**Sheets that contain selenium: ionisation energy, mean nearest-neighbour distance and band gap**

Calculations with LDA in CP2K 2026.2 gave ionisation energy, mean nearest-neighbour distance and band gap for 8 sheets that contain selenium. The results are listed below.

| crystal | form | ionisation energy (eV) | mean nearest-neighbour distance (Å) | band gap (eV) |
|---|---|---|---|---|
| Ti2SeS3 | single layer | 6.25 | 2.3824 | 0.227 |
| GeSn3Se8 | single layer | 5.99 | 2.6096 | 0.396 |
| Bi2Se2S | single layer | 5.98 | 2.8466 | 0.859 |
| GeSnSe4 | single layer | 5.85 | 2.5732 | 0.193 |
| Bi3SbSe6 | single layer | 5.80 | 2.8338 | 0.670 |
| BiSbSeS2 | single layer | 5.76 | 2.7332 | 0.559 |
| AlSe | 3 layers | 4.92 | 2.4394 | 1.257 |
| Sn2SeS | single layer | 4.55 | 2.6046 | 0.925 |

A larger band gap mostly goes with a lower ionisation energy. Compare GeSn3Se8 and GeSnSe4. For GeSn3Se8, the band gap is 0.396 eV, for GeSnSe4 it is 0.193 eV. So the band gap of GeSn3Se8 is larger. But the ionisation energy of GeSn3Se8, 5.99 eV, is higher than that of GeSnSe4, 5.85 eV.